## Crystals that contain yttrium: maximum atomic spin moments

This table holds calculated maximum atomic spin moments for 9 crystals that contain yttrium. The method is PW91, and the program is FLEUR MaX-R8.1. Structural relaxation used a different method, PBE. Mean atomic masses are fixed by the formulas and need no calculation.

| crystal | mean atomic mass (u) | max. spin moment of an atom (μB) |
|---|---|---|
| YTiAl2O6 (P-3m1) | 28.7 | 0.837 |
| GdYAl2O6 (R32) | 39.6 | 6.919 |
| YMn6Si4Ge2 (P6/mmm) | 52.0 | 1.957 |
| YMn6Si3Ge2Sn (P-6m2) | 59.0 | 2.019 |
| YMn6Si2Ge2Sn2 (P6/mmm) | 66.0 | 2.091 |
| YMn6SiGe2Sn3 (P-6m2) | 72.9 | 2.139 |
| YMn6Ge2Sn4 (P6/mmm) | 79.9 | 2.191 |
| YMn2Sb2 (P-3m1) | 88.5 | 3.767 |
| TmYAg2 (Heusler) | 118.4 | 1.278 |

The maximum atomic spin moment does not follow the mean atomic mass in any clear way.